### Band gap and electron affinity for a set of films that contain arsenic

In the table below are the band gap and electron affinity of 7 films that contain arsenic. These values were not taken from elsewhere but calculated by us with rev-vdW-DF2 in CP2K 2026.2. Before these calculations, the crystal structures had been relaxed with r2SCAN.

| crystal | crystal structure | film | band gap (eV) | electron affinity (eV) |
|---|---|---|---|---|
| AlAs(10-10) | wurtzite | 3.5 Å | 2.6 | 3.2 |
| In3As2P(100) | I-4m2 | 4.3 Å | 1.4 | 3.7 |
| In5As4P(11-20) | R3m | 8.6 Å | 0.9 | 4.2 |
| Sr3As4(010) | Fdd2 | 8.9 Å | 0.7 | 2.8 |
| GaIn2AsP2(010) | Imm2 | 18.4 Å | 0.6 | 4.4 |
| Al2GaAsP2(010) | Imm2 | 5.9 Å | 0.4 | 5.2 |
| Ga2In2AsN3(11-20) | R3m | 5.3 Å | 0.3 | 4.9 |

The largest electron affinity in the table belongs to Al2GaAsP2(010) (5.2 eV), and the smallest to Sr3As4(010) (2.8 eV). The table suggests that a larger electron affinity goes, more often than not, with a smaller band gap.

Against this trend, In3As2P(100) combines a larger electron affinity than Sr3As4(010) (3.7 eV versus 2.8 eV) with a band gap that is larger (1.4 eV versus 0.7 eV). The mean electron affinity of the 3 crystals that contain gallium is 4.8 eV. The crystals that remain have a mean electron affinity of 3.5 eV.